GPAW 26.7.0 calculations at the LDA level were carried out for 9 single layers that contain tellurium, and the resulting band gap and ionisation energy are tabulated below. The crystal structures were relaxed beforehand with r2SCAN+rVV10.

| crystal | band gap (eV) | ionisation energy (eV) |
|---|---|---|
| Sb4Te3Se3 | 0.30 | 5.09 |
| SnTe | 0.79 | 4.39 |
| WTe2 | 1.07 | 5.00 |
| SnBiSbTe4 | 0.65 | 5.21 |
| GeSnBi4Te8 | 0.68 | 4.96 |
| GeSnSb4Te8 | 0.54 | 4.75 |
| Sn2TeSe | 0.94 | 4.55 |
| W2Te3S | 1.10 | 5.06 |
| PbPTe3 | 1.05 | 5.37 |

The band gap ranges from 0.30 eV for Sb4Te3Se3 to 1.10 eV for W2Te3S. The band gap and the ionisation energy do not appear to be related in any clear way here. Averaged over the 3 crystals that contain antimony, the band gap is 0.50 eV. For the other crystals the average is 0.94 eV.